# Comparing point defects in crystals that contain germanium by maximum atomic spin moment and maximum gap near the Fermi level

Each of the 7 point defects in crystals that contain germanium in this table comes with its maximum atomic spin moment and maximum gap near the Fermi level, as calculated with PBE in Quantum ESPRESSO.

| crystal | crystal structure | defect | max. spin moment of an atom (μB) | max. gap near the Fermi level (eV) |
|---|---|---|---|---|
| Si3GeO8 | P2/m | 6.25% N | 0.564 | 2.1 |
| Y2SiGeO7 | Cm | N-doped, cell of 33 atoms | 0.565 | 2.9 |
| RuGeS | Pmn2_1 | Al-doped, cell of 24 atoms | 0.117 | 0.4 |
| GeO2 | C2 | Ag-doped, cell of 24 atoms | 0.184 | 1.5 |
| HfGeO4 | Cmmm | 3.12% N | 0.524 | 0.7 |
| CrGeTe3 | – | 25% V, sheet | 3.076 | 0.3 |
| Cs2TiGe3O9 | P6_3/m | Ge vacancy, cell of 29 atoms | 0.824 | 1.7 |

No crystal in the table exceeds the maximum atomic spin moment of CrGeTe3 with 25% V, at 3.076 μB, and none falls below that of Al-doped RuGeS, at 0.117 μB. Sorting the crystals by maximum gap near the Fermi level does not bring any clear order to their maximum atomic spin moments.